Calculated electron affinity, band gap and ionisation energy for sheets that contain selenium

Listed below are 7 sheets that contain selenium together with their electron affinity, band gap and ionisation energy. All values were obtained from vdW-DF calculations performed in SIESTA 5.4.2. Structural relaxation was carried out separately, with PBE+D3(BJ), before the properties were computed.

```
crystal                            form  electron affinity (eV)  band gap (eV)  ionisation energy (eV)
MoSe2     turned 180°, Se over a hollow                     4.1           1.23                    5.29
Mo2Se3S                        2 layers                     4.3           1.22                    5.54
WMoSe2S2                   single layer                     4.0           1.70                    5.74
MoSeS                      single layer                     4.2           1.60                    5.81
GaSe                           2 layers                     4.0           1.60                    5.58
Bi2Se3                     single layer                     4.9           1.11                    6.05
W2Se3S                     single layer                     3.8           1.73                    5.53
```

Within the table, the band gap is largest for W2Se3S, at 1.73 eV, and smallest for Bi2Se3, at 1.11 eV. Across the table, the band gap mostly falls as the electron affinity rises, though not in every case. The tendency does not hold for MoSeS and MoSe2. Although the electron affinity of MoSeS is larger (4.2 eV compared with 4.1 eV), its band gap, 1.60 eV, is larger than that of MoSe2, 1.23 eV. Of the crystals listed, 4 contain sulfur. Their mean band gap is 1.56 eV, against 1.31 eV for the remainder.